### Computed minimum direct gaps of crystals that contain yttrium

For 7 crystals that contain yttrium, I calculated the minimum direct gaps with PBE0@PBE, using GPAW. The values are collected below. These values refer to structures relaxed beforehand with r2SCAN. The mean atomic mass follows from the formula alone and was not calculated.

<table>
<tr><th>crystal</th><th>mean atomic mass (u)</th><th>minimum direct gap (eV)</th></tr>
<tr><td>Y2CdS4 (spinel)</td><td>59.78</td><td>2.83</td></tr>
<tr><td>Y2GaInO6 (R3)</td><td>45.83</td><td>5.34</td></tr>
<tr><td>LuYAl2O6 (P-3m1)</td><td>41.38</td><td>6.52</td></tr>
<tr><td>Y2HfO5 (Cmcm)</td><td>54.54</td><td>6.76</td></tr>
<tr><td>Y2O3 (R-3c)</td><td>45.16</td><td>7.01</td></tr>
<tr><td>YOF (R-3m)</td><td>41.30</td><td>7.59</td></tr>
<tr><td>YAlO3 (R-3c)</td><td>32.78</td><td>7.77</td></tr>
</table>

The minimum direct gap and the mean atomic mass broadly move in opposite directions. Crystals with a larger minimum direct gap mostly have a lower mean atomic mass. One departure from the trend: Y2HfO5 has a larger minimum direct gap than Y2GaInO6 (6.76 eV versus 5.34 eV), while its mean atomic mass is higher (54.54 u versus 45.83 u). Of the crystals listed, YAlO3 has the largest minimum direct gap, at 7.77 eV, while Y2CdS4 has the smallest, at 2.83 eV.